## On the distance to the site's neighbours and change in volume per atom of point defects in crystals that contain silicon

Calculations with PBEsol in GPAW yield the distance to the site's neighbours and change in volume per atom for 7 point defects in crystals that contain silicon. These values make up the table.

| crystal | crystal structure | defect | mean distance to neighbours (Å) | change in volume (%) |
|---|---|---|---|---|
| Si2Ge3Sn | C222 | B-doped, cell of 24 atoms | 2.14 | -3.53 |
| Zn2SiGeP4 | I-4 | B-doped, cell of 32 atoms | 2.02 | -2.78 |
| Si9Ge | I-4 | As-doped, cell of 40 atoms | 2.43 | -0.29 |
| Si4SnC5 | P3m1 | N-doped, cell of 40 atoms | 1.95 | -0.23 |
| Si3Ge | P3m1 | 2.78% Ga | 2.40 | 0.36 |
| CoSi2 | R-3m | Pt-doped, −1% biaxial strain in the (111) plane, cell of 24 atoms | 2.44 | 2.07 |
| SiGe | zinc blende | 25% Au | 2.48 | 3.00 |

As a rule, a larger distance to the site's neighbours goes with a larger change in volume per atom, though the rule need not hold for every pair. One exception is B-doped Si2Ge3Sn. Its distance to the site's neighbours of 2.14 Å exceeds the 1.95 Å of N-doped Si4SnC5, but its change in volume per atom (-3.53 %) is smaller than that of N-doped Si4SnC5 (-0.23 %). Of all crystals in the table, SiGe with 25% Au has the largest distance to the site's neighbours, at 2.48 Å. The smallest distance to the site's neighbours belongs to N-doped Si4SnC5, at 1.95 Å.